**Calculated net spin moment per atom and volume per atom for crystals of space group Cm that contain oxygen**

The table below lists the net spin moment per atom and volume per atom of 11 crystals of space group Cm that contain oxygen. All values were calculated with PBE+U in VASP 6.6.1.

| crystal | net moment per atom (μB) | volume per atom (Å³) |
|---|---|---|
| V3MnAu4O12 | 0.25 | 14.0 |
| Co3BAsO7 | 0.00 | 11.8 |
| Mg3VGaO6 | 0.00 | 11.6 |
| CsMn3P5O19 | 0.32 | 14.0 |
| Cs2Cr4O7 | 0.92 | 14.0 |
| KCr3As5O19 | 0.21 | 15.3 |
| Sr5V2BiO10 | 0.17 | 15.1 |
| VZn3AlO6 | 0.00 | 11.3 |
| Mn3Cr8FeO16 | 0.04 | 11.3 |
| V4AgO10 | 0.07 | 13.3 |
| Rb2Fe2Ge2O7 | 0.61 | 13.7 |

I found that a larger net spin moment per atom usually went together with a larger volume per atom. An exception to this was Rb2Fe2Ge2O7: its net spin moment per atom (0.61 μB) was larger than that of Sr5V2BiO10 (0.17 μB), but its volume per atom (13.7 Å³) was smaller than that of Sr5V2BiO10 (15.1 Å³).